The values in the table are the maximum atomic spin moment and maximum gap near the Fermi level of 9 point defects in crystals that contain oxygen, each calculated with PBEsol in GPAW. All crystal structures had been relaxed beforehand using LDA.

```
crystal    crystal structure                        defect  max. spin moment of an atom (μB)  max. gap near the Fermi level (eV)
AlGa2InO6                 R3  In vacancy, cell of 39 atoms                              0.27                                2.90
LiAsO3                   R-3  Li vacancy, cell of 39 atoms                              0.05                                3.85
Ga2O3                   R-3c  Ga vacancy, cell of 39 atoms                              0.26                                2.88
Mg2Zn3O5                  Cm    Ag-doped, cell of 30 atoms                              0.29                                1.12
Al3GaO6                   R3    Zr-doped, cell of 40 atoms                              0.47                                4.72
SiO2                P4_2/mnm    Nb-doped, cell of 24 atoms                              0.73                                2.01
KLaTi2O6              P4/mmm                       16.7% N                              0.25                                1.13
SrTiO3                I4/mcm                       16.7% N                              0.25                                0.90
LiAlO2                  R-3m    Cd-doped, cell of 64 atoms                              0.19                                5.01
```

The maximum gap near the Fermi level ranged from 0.90 eV for SrTiO3 with 16.7% N to 5.01 eV for Cd-doped LiAlO2. Knowing the maximum atomic spin moment of a crystal here said little about its maximum gap near the Fermi level.